# Calculated minimum direct gap, effective electron mass, formation energy and effective hole mass of crystals that contain boron

Calculated values of the minimum direct gap, effective electron mass, formation energy and effective hole mass are reported for 14 crystals that contain boron. VASP was used throughout, with PBEsol as the method.

| crystal | structure | minimum direct gap (eV) | electron mass (mₑ) | formation energy (eV/atom) | hole mass (mₑ) |
|---|---|---|---|---|---|
| Al5B2As7 | R3m | 0.4 | 0.1 | -0.135 | 0.179 |
| Ga2B2PN3 | Amm2 | 0.6 | 0.3 | -0.232 | 0.506 |
| AlGa2BP4 | P3m1 | 0.6 | 0.2 | -0.250 | 0.309 |
| B4Sb2AsP | Cm | 0.9 | 0.3 | 0.140 | 0.239 |
| Sc2In3B3N8 | Pm | 0.9 | 0.3 | -0.522 | 0.586 |
| Ga5BP6 | Cm | 1.5 | 0.3 | -0.337 | 0.244 |
| LaScB2Se6 | R-3 | 1.7 | 0.9 | -0.824 | 0.494 |
| Ta2NbTl3B2O12 | Amm2 | 2.3 | 0.7 | -2.344 | 1.078 |
| B5As2P3 | R3m | 2.6 | 0.3 | -0.252 | 0.261 |
| Al2GaBN4 | Cm | 3.4 | 0.4 | -1.018 | 0.796 |
| B6PN5 | P31m | 3.4 | 0.4 | -0.902 | 0.662 |
| Al7BN8 | Cm | 4.1 | 0.4 | -1.393 | 0.818 |
| HfCdB2O6 | R-3 | 4.4 | 0.6 | -2.597 | 1.143 |
| KMg2BO3F2 | R32 | 4.8 | 0.6 | -2.802 | 3.501 |

A tendency for the effective hole mass to be smaller in crystals whose formation energy is higher can be seen in the table. Contrary to this tendency, Ga2B2PN3 has a higher formation energy than Ga5BP6 (-0.232 eV/atom against -0.337 eV/atom), while its effective hole mass is larger (0.506 mₑ against 0.244 mₑ). Averaged over the 3 crystals that contain oxygen, the effective hole mass is 1.907 mₑ. For the rest of the table, the average is 0.463 mₑ. Among the crystals considered, KMg2BO3F2 has the largest effective hole mass, at 3.501 mₑ, while the smallest effective hole mass, 0.179 mₑ, is obtained for Al5B2As7.